We calculated mean nearest-neighbour distance and elastic constant C12 for 9 crystals with the zinc-blende structure. The method was WC and the program was SIESTA. The results are collected in the table below.

```
crystal  mean nearest-neighbour distance (Å)  C12 (GPa)
BeO                                    1.651     194.09
ZrC                                    2.191     144.20
SnC                                    2.200      85.35
BAs                                    2.083      59.85
CdSe                                   2.625      48.64
CuI                                    2.576      48.07
CdTe                                   2.817      39.69
AgI                                    2.794      35.85
InSb                                   2.839      34.82
```

- Compare the columns for mean nearest-neighbour distance and elastic constant C12. Where the mean nearest-neighbour distance is larger, the elastic constant C12 is mostly lower.
- The tendency does not hold everywhere. Take ZrC and BAs. The mean nearest-neighbour distance of ZrC is 2.191 Å and that of BAs is 2.083 Å, so ZrC has the larger mean nearest-neighbour distance. Even so, the elastic constant C12 of ZrC is higher than that of BAs, 144.20 GPa compared with 59.85 GPa.
- The highest elastic constant C12 in this set belongs to BeO, and the lowest elastic constant C12 belongs to InSb. Their values are 194.09 GPa and 34.82 GPa.